This table holds calculated maximum zone-centre phonon frequency without LO shift, mean nearest-neighbour distance and minimum optical phonon frequency for 12 crystals of space group R3m. The method was PBEsol, run in VASP.

```
crystal       max. phonon at Γ, no LO shift (cm⁻¹)  mean nearest-neighbour distance (Å)  min. optical phonon at Γ (cm⁻¹)
Al2CO                                       767.33                               1.9153                              186
Sc2CdO4                                     607.03                               2.0587                               60
In2Ni3PBr                                   429.87                               2.3280                               85
AlTlAsP                                     407.86                               2.4427                               48
LiCoSeO                                     399.74                               2.0778                              181
Al3Ga2Sb2As3                                361.26                               2.5090                               37
Ga5As4P                                     357.45                               2.4192                               44
ZnInPS                                      341.57                               2.3904                               60
Zn2AsI                                      261.82                               2.4678                               38
Ga3In2SbAs4                                 251.02                               2.5253                               32
Ca2TeSe                                     222.30                               2.8750                               26
AuSbTe2                                     137.26                               2.8700                               76
```

Where the maximum zone-centre phonon frequency without LO shift is higher, the mean nearest-neighbour distance is mostly smaller. AlTlAsP and ZnInPS break the tendency. With 407.86 cm⁻¹, the maximum zone-centre phonon frequency without LO shift of AlTlAsP is higher than the 341.57 cm⁻¹ of ZnInPS. Its mean nearest-neighbour distance, 2.4427 Å, is larger than the 2.3904 Å of ZnInPS. In mean nearest-neighbour distance, Ca2TeSe leads the table with 2.8750 Å. Al2CO comes last with 1.9153 Å.